In this section we turn to 12 crystals that contain indium, whose maximum atomic spin moment, band gap on the k-point mesh, formation energy and volume per atom were calculated with PBE+U using VASP 6.6.1 and are set out in the table below. Zero stands for any gap under 0.1 eV.

```
crystal,max. spin moment of an atom (μB),gap on the k-point mesh (eV),formation energy (eV/atom),volume per atom (Å³)
BaInFeF7 (C2/c),3.8,2.46,-3.175,15.0
Ca3MnInO6 (C2/c),3.8,1.34,-2.682,12.8
Ba4In2Fe2O9 (Fmmm),3.6,1.68,-2.359,17.5
TiInFeO5 (P-1),4.3,2.15,-2.356,11.6
V3In2O8 (P4bm),1.0,1.98,-2.086,17.9
Mn2GaInO5 (P6_3/mmc),4.6,0.00,-2.051,13.0
CrIn2O5 (Cmcm),2.2,0.84,-1.916,13.5
Mn2Ga2In2O9 (Pbam),3.1,0.54,-1.888,12.1
CaInNiO4 (P2_12_12_1),2.0,1.47,-1.845,13.6
MnIn2CoO6 (P2_1/c),3.3,1.09,-1.767,11.0
EuInAu (Pnma),6.8,0.00,-0.663,26.5
EuIn6Ag6 (Immm),6.8,0.00,-0.179,22.1
```

A tendency can be seen between the two properties, in that a larger band gap on the k-point mesh usually comes with a lower formation energy. A departure from this tendency is seen for MnIn2CoO6 and Mn2GaInO5. Of the two, MnIn2CoO6 has the larger band gap on the k-point mesh, 1.09 eV compared with 0.00 eV, whereas its formation energy, −1.767 eV/atom, is higher than the −2.051 eV/atom of Mn2GaInO5. The 3 crystals that contain iron have a mean formation energy of −2.630 eV/atom, whereas the others average −1.675 eV/atom.

It should be kept in mind that such calculations say nothing about whether every one of these crystals can be made. Some exist only on paper.